Each row is one of 10 films that contain arsenic. The columns hold the surface energy, band gap and mean nearest-neighbour distance. We calculated them in the unnamed plane-wave code with PBE.

\begin{tabular}{lrrrrr}
\hline
crystal & crystal structure & film & surface energy (J/m²) & band gap (eV) & mean nearest-neighbour distance (Å) \\
\hline
Rb3As(0001) & P6\_3/mmc & 10.9 Å & 0.2 & 0.0 & 3.63 \\
FeMoAs2(100) & Pmn2\_1 & 8.4 Å & 1.4 & 0.0 & 2.41 \\
AlNi2As(010) & Pmn2\_1 & 10.8 Å & 2.0 & 0.0 & 2.36 \\
WAs2(110) & C2/m & 6.2 Å & 1.0 & 0.0 & 2.55 \\
SrCu4As2(10-10) & R-3m & 3.6 Å & 0.9 & 0.0 & 2.47 \\
CoAs(010) & Pnma & 5.2 Å & 1.3 & 0.0 & 2.27 \\
Al2InAs3(010) & Imm2 & 6.2 Å & 0.7 & 0.2 & 2.50 \\
Ca4LiGaAs4(010) & Cm & 6.4 Å & 0.8 & 0.4 & 2.66 \\
In2AsP(110) & I-42d & 17.2 Å & 0.5 & 0.6 & 2.59 \\
K2NaAlAs2(010) & Ibam & 15.1 Å & 0.2 & 0.8 & 2.88 \\
\hline
\end{tabular}

In most cases a larger mean nearest-neighbour distance goes with a lower surface energy. The tendency does not always hold. For FeMoAs2(100) the mean nearest-neighbour distance is 2.41 Å, for CoAs(010) it is 2.27 Å. The surface energy of FeMoAs2(100) is 1.4 J/m², which is higher than the 1.3 J/m² of CoAs(010).